The table below lists the c-axis product of resistivity and mean free path and Debye temperature of 11 crystals of two elements, all calculated with PBE in VASP 6.6.1.

```json
[
  {"crystal": "ScRu (CsCl type)", "c-axis product of resistivity and mean free path (×10⁻¹⁶ Ω m²)": 6.27, "elastic Debye temperature (K)": 358.1},
  {"crystal": "FeSe (NiAs type)", "c-axis product of resistivity and mean free path (×10⁻¹⁶ Ω m²)": 6.65, "elastic Debye temperature (K)": 301.2},
  {"crystal": "FeNi (P4/mmm)", "c-axis product of resistivity and mean free path (×10⁻¹⁶ Ω m²)": 8.09, "elastic Debye temperature (K)": 480.0},
  {"crystal": "CoCu (P4/mmm)", "c-axis product of resistivity and mean free path (×10⁻¹⁶ Ω m²)": 8.13, "elastic Debye temperature (K)": 361.5},
  {"crystal": "AlNi (R-3m)", "c-axis product of resistivity and mean free path (×10⁻¹⁶ Ω m²)": 8.86, "elastic Debye temperature (K)": 470.3},
  {"crystal": "LiZn5 (P-62m)", "c-axis product of resistivity and mean free path (×10⁻¹⁶ Ω m²)": 9.66, "elastic Debye temperature (K)": 313.8},
  {"crystal": "In3Au (P4/mmm)", "c-axis product of resistivity and mean free path (×10⁻¹⁶ Ω m²)": 10.48, "elastic Debye temperature (K)": 90.8},
  {"crystal": "PtBi (NiAs type)", "c-axis product of resistivity and mean free path (×10⁻¹⁶ Ω m²)": 12.12, "elastic Debye temperature (K)": 169.2},
  {"crystal": "PtPb (NiAs type)", "c-axis product of resistivity and mean free path (×10⁻¹⁶ Ω m²)": 13.73, "elastic Debye temperature (K)": 167.1},
  {"crystal": "TaN (NiAs type)", "c-axis product of resistivity and mean free path (×10⁻¹⁶ Ω m²)": 20.22, "elastic Debye temperature (K)": 564.8},
  {"crystal": "NbN (WC type)", "c-axis product of resistivity and mean free path (×10⁻¹⁶ Ω m²)": 80.87, "elastic Debye temperature (K)": 762.7}
]
```

The largest c-axis product of resistivity and mean free path here belongs to NbN, at 80.87 ×10⁻¹⁶ Ω m². The smallest c-axis product of resistivity and mean free path belongs to ScRu, at 6.27 ×10⁻¹⁶ Ω m². I don't see any clear relation between the c-axis product of resistivity and mean free path and the Debye temperature in this table.